The table below lists outward shift of the neighbours and defect formation energy for 7 point defects in crystals that contain aluminium, calculated with PBEsol in VASP.

| crystal | crystal structure | defect | mean outward shift of neighbours (Å) | defect formation energy (eV) |
|---|---|---|---|---|
| Al2InN3 | P3m1 | In vacancy (site 1 of 2), cell of 35 atoms | 0.037 | 5.87 |
| Al5SbAs2P2 | Imm2 | Sb-on-Al antisite (next to 4 As), cell of 30 atoms | 0.272 | 2.50 |
| ScAl2GaN4 | Cm | Ga-on-Sc antisite, cell of 32 atoms | −0.088 | 1.86 |
| Ti2AlCu | P4/mmm | Cu-on-Ti antisite (next to 8 Al and 4 Ti), cell of 32 atoms | −0.035 | 0.73 |
| Al3NiRh2 | P-3m1 | Ni-on-Rh antisite, cell of 36 atoms | −0.046 | 0.71 |
| Al4Sb3As | P-43m | Sb-on-As antisite, cell of 32 atoms | 0.155 | 0.46 |
| Ti4Nb3Al9 | P4/mmm | Al-on-Ti antisite (site 2 of 3), cell of 32 atoms | −0.010 | 0.13 |

At the top of the outward shift of the neighbours range is the Sb-on-Al antisite in Al5SbAs2P2 with 0.272 Å. At the bottom is the Ga-on-Sc antisite in ScAl2GaN4 with −0.088 Å. Knowing outward shift of the neighbours gives no clear indication of defect formation energy for these crystals.

All defects are neutral, and the energies refer to exchange of atoms with the pure elements.